The lattice parameter a, density and formation energy of crystals of space group Fm-3m that contain carbon from calculation

For 8 crystals of space group Fm-3m that contain carbon I computed the lattice parameter a, density and formation energy with PBEsol. The calculations were carried out in VASP, and the table summarizes the results. Unlike the other columns, the mean atomic mass is not a result of the calculations but is fixed by the formula.

```json
[
  {"crystal": "La6In2CN", "a (Å)": 10.24, "density (g/cm³)": 6.73, "formation energy (eV/atom)": -0.633, "mean atomic mass (u)": 108.9},
  {"crystal": "Y6Tl2SiC", "a (Å)": 10.16, "density (g/cm³)": 6.23, "formation energy (eV/atom)": -0.422, "mean atomic mass (u)": 98.2},
  {"crystal": "Mg2Sc6C", "a (Å)": 9.15, "density (g/cm³)": 2.86, "formation energy (eV/atom)": -0.199, "mean atomic mass (u)": 36.7},
  {"crystal": "MgSc6CdC2", "a (Å)": 9.09, "density (g/cm³)": 3.81, "formation energy (eV/atom)": -0.409, "mean atomic mass (u)": 43.0},
  {"crystal": "LaGdC12", "a (Å)": 8.00, "density (g/cm³)": 5.72, "formation energy (eV/atom)": 1.885, "mean atomic mass (u)": 31.4},
  {"crystal": "MgMn6InC2", "a (Å)": 7.70, "density (g/cm³)": 7.18, "formation energy (eV/atom)": -0.023, "mean atomic mass (u)": 49.3},
  {"crystal": "Mn6GaInC2", "a (Å)": 7.62, "density (g/cm³)": 8.06, "formation energy (eV/atom)": -0.106, "mean atomic mass (u)": 53.8},
  {"crystal": "Ni6Cu2C", "a (Å)": 7.15, "density (g/cm³)": 8.91, "formation energy (eV/atom)": -0.005, "mean atomic mass (u)": 54.6}
]
```

Of the crystals in the table, La6In2CN has the largest lattice parameter a, 10.24 Å, and Ni6Cu2C has the smallest, 7.15 Å. The formation energy and the lattice parameter a broadly run against each other in this table. A higher formation energy usually comes with a smaller lattice parameter a. I find a departure from this tendency in LaGdC12 and Mn6GaInC2. The formation energy is 1.885 eV/atom for LaGdC12 and -0.106 eV/atom for Mn6GaInC2, so it is higher for LaGdC12, yet the lattice parameter a of LaGdC12, 8.00 Å, is larger than the 7.62 Å of Mn6GaInC2.